Calculated elastic constant C44, elastic constant C33, shear modulus and density of crystals of space group I-4

Below are 9 crystals of space group I-4 with their elastic constant C44, elastic constant C33, shear modulus and density, as calculated using SevenNet with SevenNet-l3i5+D3(BJ).

```
crystal     C44 (GPa)  C33 (GPa)  shear modulus (GPa)  density (g/cm³)
BNO4            142.4        274                104.5            3.143
Ge5SnN8         118.6        230                 81.2            5.861
ZrHfSiGeO8       75.0        332                 88.9            6.766
ZrHfGe2O8        72.0        309                 86.6            7.129
GaIn4P5          41.4         99                 35.2            4.660
GaCu2BSe4        30.4         91                 24.3            5.697
AlInCu2Te4       27.6         66                 19.1            5.721
GaNO4            26.0         65                 19.2            3.674
AlNO4            25.7         68                 22.5            2.612
```

As a general tendency, a higher elastic constant C33 goes with a higher shear modulus in this table. One exception: ZrHfSiGeO8 has the higher elastic constant C33 (332 GPa against 274 GPa for BNO4), yet its shear modulus (88.9 GPa) is lower than that of BNO4 (104.5 GPa). Elastic constant C33 decreases at every step of the series BNO4 274 GPa, AlNO4 68 GPa, GaNO4 65 GPa, where a single element moves down its group.